Listed here are 9 crystals that contain tantalum with their volume per atom and maximum zone-centre phonon frequency without LO shift, calculated with PBEsol in Quantum ESPRESSO 7.5. The mean atomic mass is not a calculated result. It follows from the formula.

```
crystal,structure,volume per atom (Å³),mean atomic mass (u),"max. phonon at Γ, no LO shift (cm⁻¹)"
Ti2TaSi6,C222,13.96,49,407.53
Sr2YTaO6,I4/m,13.92,54,815.66
YTaO4,P2_1,11.71,56,786.02
Ta2ZnO6,P4_2/mnm,11.45,58,880.88
TaAl3,Cmmm,16.08,65,352.58
TaNbC2,P4/nmm,10.97,74,638.98
Ta2S5,Pmmn,26.29,75,516.25
TaC,zinc blende,13.74,96,641.25
HfTa2,cubic Laves,19.36,180,238.03
```

The maximum zone-centre phonon frequency without LO shift is highest for Ta2ZnO6 and lowest for HfTa2. Crystals with a larger volume per atom mostly have a lower maximum zone-centre phonon frequency without LO shift. The tendency does not hold for Sr2YTaO6 and TaNbC2. Although the volume per atom of Sr2YTaO6 is larger (13.92 Å³ against 10.97 Å³), its maximum zone-centre phonon frequency without LO shift is higher (815.66 cm⁻¹ against 638.98 cm⁻¹). Ti2TaSi6 and Sr2YTaO6 have nearly the same volume per atom, 13.96 Å³ and 13.92 Å³. Their maximum zone-centre phonon frequencies without LO shift differ clearly, 407.53 cm⁻¹ against 815.66 cm⁻¹. Crystals that contain oxygen (3 of them) have a mean maximum zone-centre phonon frequency without LO shift of 827.52 cm⁻¹, compared with 465.77 cm⁻¹ for the others.